### Films that contain zinc and their ionisation energy, minimum direct gap and electron affinity

The table below lists ionisation energy, minimum direct gap and electron affinity for 9 films that contain zinc, all calculated at the PBEsol level with VASP 6.6.1. These results rest on structures relaxed earlier with PBE.

| crystal | crystal structure | film | ionisation energy (eV) | minimum direct gap (eV) | electron affinity (eV) |
|---|---|---|---|---|---|
| Mg2ZnO3(001) | Immm | 4.5 Å | 4.0 | 0.4 | 3.592 |
| ZnS(11-20) | R3m | 7.7 Å | 6.2 | 2.5 | 3.700 |
| CdZnS2(11-20) | R3m | 4.0 Å | 6.1 | 2.4 | 3.752 |
| ZnCdHgTe3(010) | Cm | 6.9 Å | 5.2 | 1.2 | 4.013 |
| ZnBe3TeSe2S(010) | Cm | 7.6 Å | 6.1 | 1.9 | 4.194 |
| ZnCd2S3(11-20) | P3m1 | 8.1 Å | 6.1 | 1.8 | 4.264 |
| ZnCd2SeS2(11-20) | P3m1 | 8.3 Å | 5.9 | 1.6 | 4.291 |
| Mg3Zn4Cd2O9(010) | – | 15 Å, Cd at the surface | 5.4 | 0.9 | 4.551 |
| Zn3CdO4(10-10) | – | 11 Å, Cd at the surface | 5.1 | 0.4 | 4.739 |

For the rest of the table the mean minimum direct gap is 1.9 eV, whereas the 3 crystals that contain oxygen average 0.6 eV. As a rule, a larger minimum direct gap goes along with a higher ionisation energy in this table. Against this trend, ZnCdHgTe3(010) has a larger minimum direct gap than Mg3Zn4Cd2O9(010) (1.2 eV and 0.9 eV), but its ionisation energy of 5.2 eV is lower than the 5.4 eV of Mg3Zn4Cd2O9(010).